# Lattice parameter a and formation energy of crystals of space group R3c that contain silicon

This table covers 6 crystals of space group R3c that contain silicon. Their lattice parameter a and formation energy were calculated with PBE using VASP.

| crystal | a (Å) | formation energy (eV/atom) |
|---|---|---|
| MgSiO3 | 4.877 | −2.61 |
| ZnSiO3 | 4.905 | −2.01 |
| ZnSiS3 | 6.077 | −0.38 |
| ZnSiSe3 | 6.466 | −0.24 |
| Li8MnZnSi3 | 7.452 | −0.22 |
| ZnSiTe3 | 7.012 | 0.04 |

Between MgSiO3, at 4.877 Å, and Li8MnZnSi3, at 7.452 Å, lie all other lattice parameters a of the table. The lattice parameter a and the formation energy mostly rise together in this table. Li8MnZnSi3 runs against this tendency: its lattice parameter a of 7.452 Å is larger than that of ZnSiTe3 (7.012 Å), yet its formation energy, −0.22 eV/atom, is lower than the 0.04 eV/atom of ZnSiTe3.